**Films that contain palladium, computed net spin moment per atom and work function**

Listed here are 13 films that contain palladium together with their net spin moment per atom and work function, each calculated with r2SCAN in the unnamed code. The crystal structures were relaxed beforehand with PBEsol.

```
crystal	crystal structure	film	net moment per atom (μB)	work function (eV)
LiMnPd2(110)	Heusler	6.4 Å	1.2	4.219
Fe2Ni3Pd3(111)	–	8 Å, Pd at the surface	1.2	5.080
InCo3Ni3Pd2(11-20)	–	8 Å, In at the surface	0.9	4.268
MnCoNiPd(110)	Pmm2	6.3 Å	1.8	4.643
CoNiPd(11-20)	P3m1	7.8 Å	1.0	4.426
CoNiPd2(110)	–	8 Å, Co at the surface	0.9	4.762
Ni5Pd(100)	C2/m	7.5 Å	0.7	4.249
Fe3CoNiPd(010)	Amm2	5.5 Å	2.0	4.583
NiPd(110)	P4/mmm	5.7 Å	0.7	4.862
Mn2Ni3Pd(100)	–	8 Å, Mn at the surface	1.8	3.620
CoPd(110)	Pmmm	4.2 Å	1.2	4.989
MnFePdSi(110)	F-43m	8.2 Å	1.4	4.562
Co2Ni3Pd(100)	–	8 Å, Co at the surface	1.1	4.357
```

The work function and the net spin moment per atom do not appear to be related in any clear way here. For the 4 entries that contain manganese, the work function averages 4.261 eV. The remaining entries average 4.620 eV. A similar work function does not imply a similar net spin moment per atom: Fe3CoNiPd(010) (4.583 eV) and MnFePdSi(110) (4.562 eV) have values of the net spin moment per atom of 2.0 μB and 1.4 μB.